For 8 films with (111) faces, we calculated the surface energy and mean nearest-neighbour distance with PET-MAD-S 1.6+D3(BJ), using UPET, and gathered the results in the table.

\begin{tabular}{lrrrr}
\hline
crystal & crystal structure & film & surface energy (J/m²) & mean nearest-neighbour distance (Å) \\
\hline
Ag2O(111) & Pn-3m & 10.9 Å & 0.83 & 2.0516 \\
Li2S(111) & antifluorite & 13.1 Å & 0.60 & 2.4225 \\
SrF2(111) & fluorite & 10.0 Å & 0.55 & 2.4827 \\
Mg2Ge(111) & antifluorite & 3.7 Å & 0.82 & 2.7018 \\
Li2Te(111) & antifluorite & 14.9 Å & 0.39 & 2.7580 \\
Cs2SnBr6(111) & Fm-3m & 12.5 Å & 0.15 & 2.8753 \\
CaCl2(111) & fluorite & 7.6 Å & 0.32 & 2.8883 \\
Cs2SnI6(111) & Fm-3m & 6.7 Å & 0.14 & 3.1134 \\
\hline
\end{tabular}

- No crystal in the table exceeds the surface energy of Ag2O(111), at 0.83 J/m², and none falls below that of Cs2SnI6(111), at 0.14 J/m².
- There is a clear tendency here for a larger mean nearest-neighbour distance to come with a lower surface energy.
- Not every crystal fits. Mg2Ge(111) has a mean nearest-neighbour distance of 2.7018 Å and Li2S(111) one of 2.4225 Å, so the mean nearest-neighbour distance of Mg2Ge(111) is larger. Yet the surface energy of Mg2Ge(111) is higher: 0.82 J/m² against 0.60 J/m².